## Computed band gaps for crystals that contain oxygen

This brief covers 10 crystals that contain oxygen. Their band gaps, as listed in the table, were calculated with r2SCAN in Quantum ESPRESSO. The geometries were not optimised in these runs but taken from relaxations performed with PBE. The mean atomic mass is not a calculated result but follows directly from the chemical formula.

| crystal | structure | band gap (eV) | mean atomic mass (u) |
|---|---|---|---|
| HfO2 | P4_2/mnm | 4.183 | 70.16 |
| Sr2HfRuO6 | I4/m | 0.000 | 55.08 |
| ZrHf2TiO8 | P2 | 3.459 | 52.01 |
| HfTiO4 | P2_1/m | 3.728 | 48.39 |
| WMoO6 | P4/mmm | 0.216 | 46.97 |
| Zn4S3O | P-43m | 1.485 | 46.71 |
| Sr2ZrTiO6 | I4/m | 3.143 | 41.03 |
| TaV2PO10 | Pm | 1.497 | 33.84 |
| Na2TiNiO4 | P2/m | 1.689 | 27.07 |
| NaHO | Cmcm | 3.356 | 13.33 |

Comparing band gap with mean atomic mass across the table reveals no clear trend. Among the crystals listed, HfO2 has the largest band gap (4.183 eV) and Sr2HfRuO6 the smallest (0.000 eV).